**Calculated maximum atomic spin moment, lattice parameter a and lattice parameter b of crystals of space group Pmmm that contain nickel**

The table gives calculated values for 8 crystals of space group Pmmm that contain nickel. It shows the maximum atomic spin moment, lattice parameter a and lattice parameter b. We used vdW-DF-cx in VASP for all of them.

| crystal | max. spin moment of an atom (μB) | a (Å) | b (Å) |
|---|---|---|---|
| FeCoNiPt | 2.838 | 3.592 | 3.616 |
| FeCoNiPd | 2.840 | 3.568 | 3.588 |
| CoNiPtRu | 1.275 | 3.548 | 3.701 |
| MnFe2Ni | 2.775 | 2.872 | 3.927 |
| MnFeCoNi | 1.619 | 3.464 | 3.458 |
| Mn2Fe4CoNi | 2.788 | 2.815 | 3.958 |
| NiPtRhRu | 0.224 | 3.732 | 3.744 |
| MnNiPtRu | 2.751 | 3.562 | 3.744 |

In the table, the maximum atomic spin moment ranges from 0.224 μB for NiPtRhRu to 2.840 μB for FeCoNiPd. So FeCoNiPd has the largest maximum atomic spin moment and NiPtRhRu the smallest maximum atomic spin moment. There is no clear trend between lattice parameter a and maximum atomic spin moment in this set of crystals. Compare CoNiPtRu and MnNiPtRu. Their lattice parameter a is nearly equal, at 3.548 Å and 3.562 Å. Their maximum atomic spin moment differs clearly, at 1.275 μB and 2.751 μB.